## Table of surface energy and work function for films with (101) faces

This data set holds 9 films with (101) faces with their surface energy and work function, all calculated with LDA using VASP.

```
crystal       crystal structure    film  surface energy (J/m²)  work function (eV)
Ta2Ni(101)               I4/mcm   3.8 Å                   3.02                 4.5
NiCu(101)                P4/mmm   6.0 Å                   2.13                 5.4
Mg2Ni(101)               I4/mcm   7.9 Å                   1.22                 3.9
Fe2B(101)                I4/mcm   4.7 Å                   3.52                 4.8
Hf2Si(101)               I4/mcm  14.0 Å                   2.48                 3.7
YTi2Ga4(101)             I4/mmm   4.2 Å                   1.69                 4.6
Na2Au(101)               I4/mcm   8.7 Å                   0.49                 3.0
CuO(101)               P4_2/mmc   7.5 Å                   0.92                 5.7
Ta2Si(101)               I4/mcm   3.9 Å                   2.76                 4.4
```

The work function ranged from 3.0 eV for Na2Au(101) to 5.7 eV for CuO(101). The work function and the surface energy showed no clear relation in this table.